## Computed mean nearest-neighbour distance, ionisation energy and band gap of sheets that contain molybdenum

Each row holds one of 13 sheets that contain molybdenum. The columns give the mean nearest-neighbour distance, ionisation energy and band gap, calculated with LDA in GPAW.

| crystal | form | mean nearest-neighbour distance (Å) | ionisation energy (eV) | band gap (eV) |
|---|---|---|---|---|
| MoTeS | 4 layers | 2.49 | 5.295 | 0.0 |
| HfNb2MoSe4S4 | single layer | 2.47 | 6.055 | 0.2 |
| MoTeSe | 2 layers | 2.57 | 4.357 | 0.6 |
| MoTe2 | turned 180°, Te over Mo | 2.68 | 5.005 | 0.9 |
| MoS2 | 2 layers | 2.38 | 5.638 | 1.2 |
| WMo3Te8 | single layer | 2.68 | 5.110 | 1.2 |
| Cu2MoS4 | single layer | 2.23 | 5.902 | 1.2 |
| W3MoTe8 | single layer | 2.68 | 5.023 | 1.2 |
| MoSe2 | parallel, Se over Se | 2.50 | 5.555 | 1.4 |
| WMoSe3S | single layer | 2.44 | 5.582 | 1.7 |
| WMoSeS3 | single layer | 2.40 | 5.878 | 1.8 |
| WMo3Se2S6 | single layer | 2.39 | 5.933 | 1.8 |
| W3MoSe2S6 | single layer | 2.40 | 5.826 | 1.8 |

In most cases, the crystal with the higher ionisation energy has the smaller mean nearest-neighbour distance. Some pairs break this pattern. Against the trend, the mean nearest-neighbour distance of HfNb2MoSe4S4 is larger than that of MoS2, at 2.47 Å against 2.38 Å. This holds although the ionisation energy of HfNb2MoSe4S4 is higher, at 6.055 eV against 5.638 eV.